This page collects the density, mean nearest-neighbour distance and formation energy of 12 crystals that contain nickel, as calculated with PET-OMat-S in UPET 0.3.1. No calculation is needed for the mean atomic mass, which is fixed by the chemical formula.

```
crystal            density (g/cm³)  mean atomic mass (u)  mean nearest-neighbour distance (Å)  formation energy (eV/atom)
CoNiSiGe (Pmc2_1)             7.14                  54.6                                2.309                      -0.372
Li2NiCl4 (Cmmm)               2.68                  30.6                                2.457                      -1.472
Zr2HfNi3 (Amm2)               9.00                  89.5                                2.644                      -0.491
NiCu3 (Cmme)                  8.95                  62.3                                2.450                       0.051
CoNi2Cu4Pt (P4mm)            10.90                  78.2                                2.471                       0.075
Al3CoNiPt (P4mm)              8.52                  65.6                                2.522                      -0.724
Al6NiPt3Ru2 (Cm)             10.10                  84.0                                2.586                      -0.855
LuAlNiRe (F-43m)             11.64                 111.7                                2.746                      -0.047
MnFeNi (P3m1)                 8.80                  56.5                                2.419                       0.041
Fe4CoNi2Pt (P4mm)            10.15                  74.3                                2.487                      -0.018
NiAg (WC type)                9.70                  83.3                                2.720                       0.283
CoNi6Pt (Fm-3m)              10.93                  75.8                                2.534                      -0.017
```

There is a general tendency here: where the mean atomic mass is higher, the mean nearest-neighbour distance is usually larger as well. This does not hold for CoNi2Cu4Pt and Al3CoNiPt. The mean atomic mass of CoNi2Cu4Pt is higher (78.2 u against 65.6 u), but its mean nearest-neighbour distance of 2.471 Å is smaller than the 2.522 Å of Al3CoNiPt. MnFeNi and Li2NiCl4 go against the tendency as well. With 56.5 u, MnFeNi has the higher mean atomic mass (the figure for Li2NiCl4 is 30.6 u), but at 2.419 Å its mean nearest-neighbour distance is smaller than that of Li2NiCl4, 2.457 Å. The mean nearest-neighbour distance ranges from 2.309 Å for CoNiSiGe up to 2.746 Å for LuAlNiRe. Some of these crystals exist only on paper, and calculations like these do not show which of them can be made.